The table below lists the maximum atomic spin moment and maximum gap near the Fermi level of 15 point defects in crystals that contain oxygen, which we calculate with HSE06 in VASP 6.6.1. A relaxation with PBEsol provides the crystal structures for these calculations.

\begin{tabular}{lrrrr}
\hline
crystal & crystal structure & defect & max. spin moment of an atom (μB) & max. gap near the Fermi level (eV) \\
\hline
TiSiO4 & C2 & Ta-doped, cell of 36 atoms & 0.33 & 4.70 \\
SiO2 & I-4m2 & 20\% Bi & 0.21 & 3.91 \\
Ta2O5 & Pbam & Zr-doped, cell of 28 atoms & 0.13 & 3.89 \\
LiBrO4 & – & S-doped, sheet, cell of 24 atoms & 0.23 & 3.81 \\
CsAlO2 & Fd-3m & Sn-doped, cell of 32 atoms & 0.24 & 3.65 \\
ZrO2 & Ccce & Bi-doped, +2\% biaxial strain in the (110) plane, cell of 24 atoms & 0.20 & 3.50 \\
ZrHfO4 & C2/m & Zr vacancy, cell of 35 atoms & 0.65 & 3.29 \\
TiO2 & I4\_1/amd & Lu-doped, cell of 30 atoms & 0.16 & 3.05 \\
ZrHf3O8 & P2/m & Hf vacancy (site 2 of 2), cell of 23 atoms & 0.68 & 2.94 \\
ScAlIn2O6 & R3 & 25\% Ge & 0.36 & 2.50 \\
AlRhO3 & P6\_3/mmc & 16.7\% N & 0.54 & 2.17 \\
HfSnO4 & Cmmm & Sn vacancy, cell of 23 atoms & 0.71 & 2.14 \\
ZrTi2Pb3O9 & Pmm2 & 5.56\% N & 0.54 & 2.06 \\
SrTiO3 & cubic perovskite & 25\% V & 0.86 & 2.06 \\
Sc2SO2 & P6\_3/mmc & 25\% Ti & 0.85 & 1.42 \\
\hline
\end{tabular}

- Of all crystals in the table, SrTiO3 with 25% V has the largest maximum atomic spin moment (0.86 μB) and Zr-doped Ta2O5 the smallest (0.13 μB).
- As a rule, where the maximum gap near the Fermi level is larger, the maximum atomic spin moment is smaller.
- The tendency does not hold for Ta-doped TiSiO4 and Lu-doped TiO2. With 4.70 eV against 3.05 eV, Ta-doped TiSiO4 has the larger maximum gap near the Fermi level, yet its maximum atomic spin moment (0.33 μB) is larger than that of Lu-doped TiO2 (0.16 μB).
- For the 3 crystals that contain hafnium, the mean maximum atomic spin moment is 0.68 μB. For all others it is 0.39 μB.